For 20 crystals that contain copper, the density of states near the Fermi level and Fermi velocity listed here come from calculations with r2SCAN, carried out in VASP. The structures themselves were not optimized in this step but had already been relaxed with PBEsol. The mean atomic mass listed in the table is not a result of the calculations. It follows directly from the chemical formula.

| crystal | structure | mean atomic mass (u) | DOS within 0.2 eV of the Fermi level (states/eV per atom) | mean Fermi velocity (×10⁵ m/s) |
|---|---|---|---|---|
| CdCu | Amm2 | 88.0 | 0.305 | 12.814 |
| In3Cu | C2/m | 102.0 | 0.344 | 11.072 |
| LiCu2Si | Heusler | 40.5 | 0.214 | 11.042 |
| InCuAgSn | P3m1 | 101.2 | 0.367 | 9.909 |
| In2CuAg | P3m1 | 100.3 | 0.330 | 9.706 |
| AlCuAg | Pmmm | 66.1 | 0.323 | 9.576 |
| Cu2Pt | I4/mmm | 107.4 | 0.332 | 8.719 |
| AlCuIr | Pmmm | 94.2 | 0.341 | 8.379 |
| AlCuIr | P3m1 | 94.2 | 0.406 | 6.020 |
| NiCu3 | P-6m2 | 62.3 | 0.476 | 5.853 |
| Al2CoCu | Heusler | 44.1 | 0.507 | 5.603 |
| CuBiO2 | P4mm | 76.1 | 0.175 | 5.291 |
| CoCu | WC type | 61.2 | 0.530 | 5.274 |
| CoCu3 | Cu3Au type | 62.4 | 0.428 | 5.031 |
| CuBiTe2 | P3m1 | 131.9 | 0.372 | 4.091 |
| NiCuBC | Amm2 | 36.3 | 0.336 | 3.567 |
| CuAuO2 | R-3m | 73.1 | 0.456 | 3.471 |
| NiCu | P4/nmm | 61.1 | 0.795 | 3.392 |
| Ni3Cu | P-6m2 | 59.9 | 1.080 | 2.687 |
| CuHgO2 | P3m1 | 74.0 | 0.775 | 1.945 |

The highest density of states near the Fermi level in the table belongs to Ni3Cu, at 1.080 states/eV per atom, while CuBiO2 sits at the other end with 0.175 states/eV per atom. As a rule, crystals with a higher density of states near the Fermi level here have a lower Fermi velocity, though the pattern is not without exceptions. The comparison between In3Cu and CuBiO2 breaks the pattern. The density of states near the Fermi level is 0.344 states/eV per atom for In3Cu and 0.175 states/eV per atom for CuBiO2, but the Fermi velocity of In3Cu, 11.072 ×10⁵ m/s, is higher than the 5.291 ×10⁵ m/s found for CuBiO2. Close as AlCuIr (Pmmm) and NiCuBC are in density of states near the Fermi level (0.341 states/eV per atom and 0.336 states/eV per atom), they stand well apart in Fermi velocity: 8.379 ×10⁵ m/s for AlCuIr (Pmmm), 3.567 ×10⁵ m/s for NiCuBC.